### The mean nearest-neighbour distance and density of crystals of space group Cmmm

Calculations with MACE-MPA-0 in MACE 0.3.16 gave the mean nearest-neighbour distance and density of 10 crystals of space group Cmmm, which are collected in the table below.

| crystal | mean nearest-neighbour distance (Å) | density (g/cm³) |
|---|---|---|
| NaNb2O5 | 2.104 | 4.6 |
| La2YTaO7 | 2.165 | 6.6 |
| La3TaO7 | 2.173 | 6.9 |
| NaLaHf2O6 | 2.174 | 7.6 |
| La4CuPtO8 | 2.233 | 7.4 |
| Fe5Pt | 2.511 | 10.3 |
| HfTiSe4 | 2.568 | 6.0 |
| FeNi2Sn3 | 2.623 | 8.4 |
| FeIr2Sn3 | 2.701 | 11.4 |
| CuAu3 | 2.861 | 16.2 |

The mean nearest-neighbour distance ranged from 2.104 Å for NaNb2O5 to 2.861 Å for CuAu3. On the whole, where the density was higher, the mean nearest-neighbour distance was larger too. This tendency did not hold for NaLaHf2O6 and HfTiSe4. Although NaLaHf2O6 had the higher density (7.6 g/cm³ against 6.0 g/cm³), its mean nearest-neighbour distance of 2.174 Å was smaller than the 2.568 Å of HfTiSe4.